# Calculated density and mean nearest-neighbour distance of crystals that contain yttrium

The table lists the density and mean nearest-neighbour distance of 19 crystals that contain yttrium, calculated with PET-OMAD-S in UPET.

```
crystal           structure  density (g/cm³)  mean nearest-neighbour distance (Å)
LuYOs4Si4              Cmmm           11.629                               2.5294
YAuPb          half-Heusler           10.708                               2.9175
KYCu10               P6/mmm            7.186                               2.5335
YPbPSe               P4/mmm            6.739                               2.9189
YTlTeS                 C2/m            6.606                               2.9160
LaYN2                P4/mmm            6.479                               2.5303
Y2Sc2Ga2InN7           Imm2            6.220                               2.1980
Y2GaInO6                 R3            5.986                               2.0766
Y2GaInAs4            P4/mmm            5.975                               2.8210
Y2O3                  P-3m1            5.667                               2.2571
YAl2Ni               P4/mmm            4.861                               2.8016
YScAl2N4               R-3m            4.834                               2.1612
YSc4N5                 Immm            4.771                               2.2349
LiYSe2                 R-3m            4.742                               2.8023
YAl5N6               P4/mmm            4.430                               1.9764
NaYO2                  R-3m            4.362                               2.3367
Y2ScNbO7                 Cm            4.151                               1.9637
Cs6YSc2As3Se3         P-62m            3.878                               3.0544
RbYAl8                 C2/m            3.037                               2.7400
```

In this table, the mean nearest-neighbour distance and the density show no clear relation. LuYOs4Si4 and KYCu10 have nearly the same mean nearest-neighbour distance (2.5294 Å and 2.5335 Å) but clearly different values of density (11.629 g/cm³ and 7.186 g/cm³). In the table, Cs6YSc2As3Se3 has the largest mean nearest-neighbour distance, at 3.0544 Å, and Y2ScNbO7 has the smallest mean nearest-neighbour distance, at 1.9637 Å.